**Tabulated density of states near the Fermi level and maximum atomic spin moment of crystals of space group P-4m2**

Listed below are 9 crystals of space group P-4m2 together with their density of states near the Fermi level and maximum atomic spin moment, as calculated with PBEsol using Quantum ESPRESSO 7.5. Before these calculations, all structures were relaxed with PBE.

| crystal | DOS within 0.2 eV of the Fermi level (states/eV per atom) | max. spin moment of an atom (μB) |
|---|---|---|
| MnFeNi3Pd3 | 0.7 | 3.54 |
| Li2VTe2 | 0.5 | 2.52 |
| Li2VSe2 | 0.5 | 2.35 |
| Li2VS2 | 0.4 | 2.19 |
| Cr2HF | 1.2 | 1.93 |
| La3V3Tl2C2 | 0.8 | 1.64 |
| NbVO4 | 0.3 | 1.40 |
| Sc3V3Tl2C2 | 0.6 | 0.81 |
| TiNbO4 | 0.7 | 0.36 |

The values in the table reveal no clear connection between maximum atomic spin moment and density of states near the Fermi level. The series Li2VS2 2.19 μB, Li2VSe2 2.35 μB, Li2VTe2 2.52 μB differs in only one element, taken from successive rows of the same group. The maximum atomic spin moment rises at each step.